## Computed mean nearest-neighbour distance, density of states near the Fermi level and lattice parameter c of crystals of space group P4/nmm

The table lists the mean nearest-neighbour distance, density of states near the Fermi level and lattice parameter c of 7 crystals of space group P4/nmm, calculated with optPBE-vdW in VASP.

```
crystal,mean nearest-neighbour distance (Å),DOS within 0.2 eV of the Fermi level (states/eV per atom),c (Å)
TiCuMo,2.65,0.6,8.89
TiCuW,2.66,0.5,8.91
TiNbCu,2.71,0.9,9.03
La2PN,2.54,0.1,9.04
TiTaCu,2.71,1.0,9.09
La2AsN,2.58,0.1,9.17
La2BiN,2.64,0.1,9.56
```

In most pairs of crystals, the one with the larger mean nearest-neighbour distance also has the higher density of states near the Fermi level. TiCuW and TiCuMo go against this tendency: TiCuW has the larger mean nearest-neighbour distance (2.66 Å against 2.65 Å), yet its density of states near the Fermi level is lower (0.5 states/eV per atom against 0.6 states/eV per atom).